This exercise uses 11 crystals of space group Cm. Their band gap, bulk modulus and Young's modulus come from calculations with PBEsol in the unnamed code.

```
crystal	band gap (eV)	bulk modulus (GPa)	Young's modulus (GPa)
V2Mo2Si7Ge	0.000	197	369
Si4GeSn2C5	0.000	153	232
TaAg3Pt	0.000	171	165
Si7Ge4C	0.000	92	141
Al2In4P3N3	0.000	102	112
ZnGaCuS3	0.579	84	94
AlGa2In3As3P3	0.203	67	90
Cu2HgSiSeS3	0.378	80	77
ZnCd3HgS5	0.715	64	53
MgHgS2	1.056	58	46
Sc3GaP4	1.274	69	22
```

Crystals with a larger band gap mostly have a lower Young's modulus. The trend fails for ZnGaCuS3 and AlGa2In3As3P3. Their band gap values are 0.579 eV and 0.203 eV. Their Young's modulus values are 94 GPa and 90 GPa. The Young's modulus of ZnGaCuS3 is higher, although its band gap is larger. Take the 3 crystals that contain germanium. Their band gap is 0.000 eV on average. The remaining crystals average 0.526 eV. With PBEsol, calculated band gaps usually come out smaller than measured ones.